Below are 12 crystals that contain indium with their formation energy, density of states near the Fermi level, mean nearest-neighbour distance and density. All values are calculated, with PBEsol in VASP.

```
crystal	structure	formation energy (eV/atom)	DOS within 0.2 eV of the Fermi level (states/eV per atom)	mean nearest-neighbour distance (Å)	density (g/cm³)
InCu5Sn2	Pmm2	0.06	0.29	2.6055	8.751
In3AgSn	Cm	0.02	0.41	3.0318	7.988
In4Cu	Ccce	0.01	0.35	2.7189	7.678
In4Bi3Sb	I4mm	0.00	0.26	3.0688	8.697
InSn	C2/m	-0.01	0.46	3.2990	7.427
AlIn2Sb2N	Cm	-0.05	0.13	2.2567	5.719
ScAl2InAs4	I4/mmm	-0.36	0.39	2.7131	5.311
AlIn5Pd3	P3m1	-0.42	0.36	2.6903	8.200
Sc2InCo	P4/mmm	-0.44	0.51	2.7928	5.998
In2Au2Te3O3	C2	-0.49	0.19	2.3109	8.204
Zr2AlInN4	Cmmm	-1.05	0.26	2.1857	6.874
MnInO3	R3m	-1.67	0.17	1.9759	6.292
```

Of the crystals listed, Sc2InCo has the highest density of states near the Fermi level (0.51 states/eV per atom) and AlIn2Sb2N the lowest density of states near the Fermi level (0.13 states/eV per atom). The mean nearest-neighbour distance tends to grow with the density of states near the Fermi level, with some exceptions. The tendency does not hold for ScAl2InAs4 and In4Bi3Sb. The density of states near the Fermi level of ScAl2InAs4 is higher (0.39 states/eV per atom against 0.26 states/eV per atom), but its mean nearest-neighbour distance (2.7131 Å) is smaller than that of In4Bi3Sb (3.0688 Å).